# Crystals of two elements: width of the top valence band, minimum direct gap, volume per atom and shortest interatomic distance

All width of the top valence band, minimum direct gap, volume per atom and shortest interatomic distance values in the following table come from PBE calculations in the unnamed code. The table covers 12 crystals of two elements.

\begin{tabular}{lrrrrr}
\hline
crystal & structure & top valence band width (eV) & minimum direct gap (eV) & volume per atom (Å³) & shortest distance (Å) \\
\hline
PbTe & zinc blende & 1.88 & 1.2 & 49.3 & 3.177 \\
KI & rock salt & 0.54 & 3.9 & 46.3 & 3.591 \\
BaS & zinc blende & 0.67 & 3.4 & 43.5 & 3.046 \\
SrCl2 & fluorite & 1.01 & 5.5 & 29.1 & 3.049 \\
CuI & zinc blende & 1.47 & 1.1 & 28.1 & 2.632 \\
Cs2O2 & Immm & 0.62 & 1.7 & 27.6 & 1.508 \\
BeTe & zinc blende & 3.12 & 3.6 & 22.7 & 2.452 \\
BaO & rock salt & 1.39 & 2.1 & 21.6 & 2.787 \\
CuCl & zinc blende & 1.08 & 0.5 & 19.9 & 2.349 \\
BAs & zinc blende & 5.07 & 3.2 & 13.9 & 2.082 \\
FeS2 & Pnnm & 0.90 & 1.2 & 13.6 & 2.226 \\
FeS2 & Pa-3 & 0.36 & 0.4 & 13.2 & 2.197 \\
\hline
\end{tabular}

The shortest interatomic distance ranges from 1.508 Å for Cs2O2 up to 3.591 Å for KI. A larger volume per atom tends to come with a larger shortest interatomic distance here, although the pattern is not strict. Compare Cs2O2 with CuCl: with volume per atom values of 27.6 Å³ and 19.9 Å³, the volume per atom of Cs2O2 is larger. Its shortest interatomic distance, however, is smaller, at 1.508 Å against 2.349 Å. CuI and Cs2O2 have nearly the same volume per atom (28.1 Å³ and 27.6 Å³) but clearly different shortest interatomic distances (2.632 Å and 1.508 Å).